## Calculated density and band gap for crystals that contain sulfur

This entry holds the density and band gap of 10 crystals that contain sulfur, as calculated with r2SCAN in the unnamed code. The mean atomic mass column comes from the formulas, not from the calculations.

```
crystal	density (g/cm³)	mean atomic mass (u)	band gap (eV)
SrGeS3 (R32)	3.569	51.29	0.22
Sr2VInS6 (Pmm2)	3.570	53.34	0.18
ZnCd2S3 (C2)	4.598	64.40	1.79
ZrS2 (Pnma)	4.738	51.78	0.71
W2S3O3 (C2/m)	5.026	63.98	0.00
SnS (rock salt)	5.118	75.38	0.00
In4GeSb2S (I-42m)	5.319	100.94	0.00
Zn4Te3S (P-43m)	5.371	84.55	1.54
Zn2CdHg3Te3S3 (Cm)	6.495	110.33	0.00
Ag2S (antifluorite)	6.935	82.60	0.00
```

The highest density in the table belongs to Ag2S (6.935 g/cm³), the lowest to SrGeS3 (3.569 g/cm³). In most pairs of crystals, the one with the higher mean atomic mass also has the higher density.

For In4GeSb2S and Ag2S the order is different: In4GeSb2S has the higher mean atomic mass (100.94 u versus 82.60 u), while its density (5.319 g/cm³) is lower than that of Ag2S (6.935 g/cm³). Although In4GeSb2S has heavier atoms than Ag2S, its density is lower. This comes entirely from the volume per atom, which is 31.51 Å³ for In4GeSb2S and 19.78 Å³ for Ag2S. Density is mean atomic mass divided by that volume, so the extra room more than offsets the extra mass.